Table of gap between filled and empty levels and maximum atomic spin moment for point defects in crystals that contain fluorine

The table below gives the gap between filled and empty levels and maximum atomic spin moment of 7 point defects in crystals that contain fluorine, as calculated with r2SCAN+rVV10 in the unnamed code. These calculations start from structures that had been relaxed with r2SCAN.

| crystal | crystal structure | defect | gap between filled and empty levels (eV) | max. spin moment of an atom (μB) |
|---|---|---|---|---|
| LaLuF6 | P2/m | Hf-doped, cell of 32 atoms | 0.5 | 0.353 |
| LiF | rock salt | F vacancy, cell of 31 atoms | 1.9 | 0.017 |
| ZnF2 | Pbcn | F vacancy, cell of 23 atoms | 0.0 | 0.057 |
| Cr2F5 | C2/c | Cr vacancy (4-fold site), cell of 27 atoms | 0.2 | 3.051 |
| MnF2 | P4_2/mnm | Bi-doped, cell of 24 atoms | 0.9 | 4.248 |
| ThNa2F6 | P-62m | Th-on-Na antisite, cell of 27 atoms | 0.9 | 0.497 |
| Cs2PtCl3F3 | Fmm2 | Cl vacancy (site 2 of 2), cell of 35 atoms | 1.7 | 0.406 |

For the crystals listed, knowledge of the maximum atomic spin moment gives little indication of the gap between filled and empty levels. The largest maximum atomic spin moment in the table belongs to Bi-doped MnF2 (4.248 μB). The smallest is that of the F vacancy in LiF (0.017 μB).